Each row is one of 8 point defects in crystals that contain hafnium, and the columns give its defect formation energy, outward shift of the neighbours, maximum shift of a host atom and maximum gap near the Fermi level as calculated with rVV10 using the unnamed code.

\begin{tabular}{lrrrrrr}
\hline
crystal & crystal structure & defect & defect formation energy (eV) & mean outward shift of neighbours (Å) & max. shift of a host atom (Å) & max. gap near the Fermi level (eV) \\
\hline
Hf2PtS6 & P-3m1 & Pt vacancy, cell of 35 atoms & 3.7 & -0.16 & 0.9 & 0.31 \\
HfSnSeS3 & P3m1 & Se-on-Sn antisite, cell of 24 atoms & 2.1 & -0.01 & 0.0 & 0.53 \\
Zr2Hf3SeS9 & Cm & Hf vacancy (next to 5 S and 1 Se), cell of 29 atoms & 6.5 & 0.00 & 1.0 & 0.98 \\
Hf2SnSe3S3 & P3m1 & S vacancy (site 2 of 3), cell of 62 atoms & 1.7 & 0.08 & 0.6 & 0.26 \\
ThCa2HfBr12 & Pmm2 & Br vacancy (site 3 of 8), cell of 31 atoms & 3.2 & 0.17 & 0.2 & 1.21 \\
HfIn2Se3 & P2\_1/m & Hf vacancy, cell of 47 atoms & 4.0 & 0.27 & 1.1 & 0.29 \\
Hf5Se9S & P3m1 & Se vacancy (site 3 of 9), cell of 44 atoms & 3.5 & 0.32 & 0.3 & 0.22 \\
ZrHf3S8 & P-3m1 & S vacancy (site 3 of 4), cell of 35 atoms & 4.1 & 0.32 & 0.3 & 0.85 \\
\hline
\end{tabular}

In this table, outward shift of the neighbours and defect formation energy show no clear relation.

We treat the defects as neutral and take the pure elements as the source and sink of atoms for their energies.